The following values are calculated, not measured: band gaps for 13 crystals that contain gallium, obtained with r2SCAN+D3(BJ) in GPAW. The crystal structures had been relaxed with LDA before these calculations. The mean atomic mass requires no calculation beyond the formula itself.

```
crystal           band gap (eV)  mean atomic mass (u)
Ga3As2P (Imm2)            1.666                 65.00
GaCuSe2 (I-42d)           0.681                 72.80
Ga2GeTe (R3m)             0.000                 84.92
Al4GaAs5 (Imm2)           1.772                 55.23
GaP (R-3m)                1.009                 50.35
Ga3AlN4 (Cm)              3.225                 36.52
Ga2O3 (R-3c)              3.740                 37.49
Ga3AlAs4 (Cm)             1.286                 66.98
AlGa3P4 (Cm)              1.803                 45.01
AlGa2Sb3 (P3m1)           0.865                 88.62
Ga3As2P (P3m1)            1.542                 65.00
GaCuSe2 (Pmn2_1)          0.000                 72.80
AlGa2N3 (P3m1)            3.135                 34.74
```

There is a general tendency for the mean atomic mass to be lower in crystals whose band gap is larger, with some departures. An exception is Ga3As2P (Imm2): its band gap (1.666 eV) is larger than that of GaP (1.009 eV), yet its mean atomic mass (65.00 u) is higher than that of GaP (50.35 u). A comparison of AlGa2Sb3 with GaCuSe2 (Pmn2_1) also runs against the trend. With 0.865 eV against 0.000 eV, AlGa2Sb3 has the larger band gap, but its mean atomic mass of 88.62 u is higher than that of GaCuSe2 (Pmn2_1), which is 72.80 u.